**Calculated densities of states near the Fermi level for crystals that contain niobium**

The table gives calculated values of the densities of states near the Fermi level for 13 crystals that contain niobium. The calculations were done in Quantum ESPRESSO 7.5 with r2SCAN. A separate method, PBE, was used to relax the crystal structures before these calculations were made. It should be said that the mean atomic mass is taken from the formula and not from the calculations.

```
crystal    structure  DOS within 0.2 eV of the Fermi level (states/eV per atom)  mean atomic mass (u)
NbH2        fluorite                                                      0.320                 31.64
NbAlC2          P3m1                                                      0.136                 35.98
Ti3NbN4        Pm-3m                                                      0.423                 36.57
Sr2TiNbO6     P4/mmm                                                      0.203                 41.20
Nb3B4           Immm                                                      0.284                 45.99
NbN         P6_3/mmc                                                      0.668                 53.46
NbAlCoNi        P4mm                                                      0.579                 59.38
NbAlCo2       P4/mmm                                                      0.689                 59.44
NbP          WC type                                                      0.205                 61.94
NbP        NiAs type                                                      0.405                 61.94
NbCo2Ni       P4/mmm                                                      1.176                 67.37
ZrNb5           P2/m                                                      1.398                 92.63
TaNb2Ru3      P4/mmm                                                      0.989                111.66
```

The density of states near the Fermi level ranges from 0.136 states/eV per atom for NbAlC2 up to 1.398 states/eV per atom for ZrNb5. The density of states near the Fermi level and the mean atomic mass seem to follow each other: in most cases, a crystal with a higher density of states near the Fermi level also has a higher mean atomic mass. Ti3NbN4 departs from this tendency: its density of states near the Fermi level is higher than that of NbP (WC type) (0.423 states/eV per atom against 0.205 states/eV per atom), yet its mean atomic mass is lower (36.57 u against 61.94 u).